### The density and transverse speed of sound of crystals of space group Pmm2 from calculation

The following table gives 9 crystals of space group Pmm2 together with their density and transverse speed of sound, as obtained from PBEsol calculations run in the unnamed code. Unlike the other columns, the mean atomic mass needs no calculation of this kind, since it is fixed by the formula.

```
crystal,density (g/cm³),mean atomic mass (u),transverse speed of sound (km/s)
In3Au,10.0,135.4,0.76
Ga2In2Bi3As,6.9,133.9,1.61
AlTlAsP,5.7,84.3,2.35
Al3InSbAsP2,3.9,56.8,3.02
PtRhMo2,14.0,122.5,3.47
WMoN2,12.8,77.0,3.61
Ti2WMoSi4,7.1,61.0,3.65
NbVCN,7.2,42.5,5.00
Si7C,2.5,26.1,5.17
```

A higher transverse speed of sound and a lower mean atomic mass tend to go together in these crystals, even if not every crystal fits the pattern. WMoN2 and Al3InSbAsP2 are an example that does not fit. Although the transverse speed of sound of WMoN2 is higher (3.61 km/s, versus 3.02 km/s for Al3InSbAsP2), its mean atomic mass is higher (77.0 u, versus 56.8 u).